Calculations with SevenNet-l3i5 in SevenNet provided the mean nearest-neighbour distance, formation energy and density for the 9 crystals of space group P6_3mc in the following table.

```
crystal  mean nearest-neighbour distance (Å)  formation energy (eV/atom)  density (g/cm³)
SiC                                     1.89                     -0.2677             3.17
CuS                                     2.25                     -0.1867             4.50
CdS                                     2.57                     -0.6457             4.57
Ga3PN2                                  2.01                     -0.1966             5.15
NbGaC2                                  2.04                      0.2900             5.89
SnC                                     2.20                      0.7458             6.63
HfSiC2                                  1.96                     -0.0445             7.02
SiPbC2                                  1.99                      0.8422             7.67
WSiC2                                   1.92                      0.2223             8.55
```

For density, the extremes are WSiC2 with 8.55 g/cm³ and SiC with 3.17 g/cm³. There is a tendency for the formation energy to be higher where the density is higher. This does not hold for HfSiC2 and NbGaC2. The density of HfSiC2 is higher (7.02 g/cm³ against 5.89 g/cm³), while its formation energy is lower (-0.0445 eV/atom against 0.2900 eV/atom). A mean density of 6.49 g/cm³ holds for the 6 crystals that contain carbon, against 4.74 g/cm³ for all others.